The table holds calculated distance to the site's neighbours and density of states near the Fermi level. It covers 18 zirconium-doped crystals that contain nitrogen. The method is r2SCAN, and the program is the unnamed code.

```json
[
  {"crystal": "Hf4CN2", "crystal structure": "I-4m2", "defect": "Zr-doped, cell of 35 atoms", "mean distance to neighbours (Å)": 2.3268, "DOS within 0.4 eV of the Fermi level (states/eV per atom)": 0.457},
  {"crystal": "Hf4TiC2N3", "crystal structure": "R3m", "defect": "Zr-doped, cell of 30 atoms", "mean distance to neighbours (Å)": 2.3266, "DOS within 0.4 eV of the Fermi level (states/eV per atom)": 0.246},
  {"crystal": "HfN", "crystal structure": "rock salt", "defect": "Zr-doped, cell of 54 atoms", "mean distance to neighbours (Å)": 2.3032, "DOS within 0.4 eV of the Fermi level (states/eV per atom)": 0.280},
  {"crystal": "Hf5N4", "crystal structure": "R-3m", "defect": "Zr-doped, cell of 36 atoms", "mean distance to neighbours (Å)": 2.2975, "DOS within 0.4 eV of the Fermi level (states/eV per atom)": 0.404},
  {"crystal": "YNbN2", "crystal structure": "P6_3/mmc", "defect": "Zr-doped, cell of 32 atoms", "mean distance to neighbours (Å)": 2.2929, "DOS within 0.4 eV of the Fermi level (states/eV per atom)": 0.130},
  {"crystal": "Hf8CN4", "crystal structure": "R-3m", "defect": "Zr-doped, cell of 52 atoms", "mean distance to neighbours (Å)": 2.2826, "DOS within 0.4 eV of the Fermi level (states/eV per atom)": 0.418},
  {"crystal": "HfNbCN", "crystal structure": "R3m", "defect": "Zr-doped, cell of 28 atoms", "mean distance to neighbours (Å)": 2.2788, "DOS within 0.4 eV of the Fermi level (states/eV per atom)": 0.286},
  {"crystal": "NbN", "crystal structure": "WC type", "defect": "Zr-doped, cell of 36 atoms", "mean distance to neighbours (Å)": 2.2733, "DOS within 0.4 eV of the Fermi level (states/eV per atom)": 0.218},
  {"crystal": "Hf4TiN5", "crystal structure": "I4/mmm", "defect": "Zr-doped, cell of 50 atoms", "mean distance to neighbours (Å)": 2.2671, "DOS within 0.4 eV of the Fermi level (states/eV per atom)": 0.332},
  {"crystal": "Nb2CN", "crystal structure": "R-3m", "defect": "Zr-doped, cell of 28 atoms", "mean distance to neighbours (Å)": 2.2601, "DOS within 0.4 eV of the Fermi level (states/eV per atom)": 0.306},
  {"crystal": "Hf3TaNb2N6", "crystal structure": "P3m1", "defect": "Zr-doped, cell of 48 atoms", "mean distance to neighbours (Å)": 2.2510, "DOS within 0.4 eV of the Fermi level (states/eV per atom)": 0.291},
  {"crystal": "WMo3N4", "crystal structure": "Cm", "defect": "Zr-doped, cell of 32 atoms", "mean distance to neighbours (Å)": 2.2426, "DOS within 0.4 eV of the Fermi level (states/eV per atom)": 0.381},
  {"crystal": "ScCu2N2Cl", "crystal structure": "P-6m2", "defect": "Zr-doped, cell of 24 atoms", "mean distance to neighbours (Å)": 2.2410, "DOS within 0.4 eV of the Fermi level (states/eV per atom)": 0.743},
  {"crystal": "YSc4N5", "crystal structure": "I4/mmm", "defect": "Zr-doped, cell of 50 atoms", "mean distance to neighbours (Å)": 2.2382, "DOS within 0.4 eV of the Fermi level (states/eV per atom)": 0.072},
  {"crystal": "MoN", "crystal structure": "P6_3mc", "defect": "Zr-doped, cell of 32 atoms", "mean distance to neighbours (Å)": 2.2373, "DOS within 0.4 eV of the Fermi level (states/eV per atom)": 0.414},
  {"crystal": "Ta2NbN3", "crystal structure": "P-62c", "defect": "Zr-doped, cell of 36 atoms", "mean distance to neighbours (Å)": 2.2271, "DOS within 0.4 eV of the Fermi level (states/eV per atom)": 0.092},
  {"crystal": "HfTi3N4", "crystal structure": "Cmmm", "defect": "Zr-doped, cell of 32 atoms", "mean distance to neighbours (Å)": 2.2254, "DOS within 0.4 eV of the Fermi level (states/eV per atom)": 0.404},
  {"crystal": "Sc4InN3", "crystal structure": "P6_3/mmc", "defect": "Zr-doped, cell of 48 atoms", "mean distance to neighbours (Å)": 2.1807, "DOS within 0.4 eV of the Fermi level (states/eV per atom)": 0.252}
]
```

The distance to the site's neighbours ranges from 2.1807 Å for Zr-doped Sc4InN3 to 2.3268 Å for Zr-doped Hf4CN2. Knowing the density of states near the Fermi level of a crystal here says little about its distance to the site's neighbours. The 3 crystals that contain scandium have a mean distance to the site's neighbours of 2.2200 Å. The others have a mean of 2.2728 Å.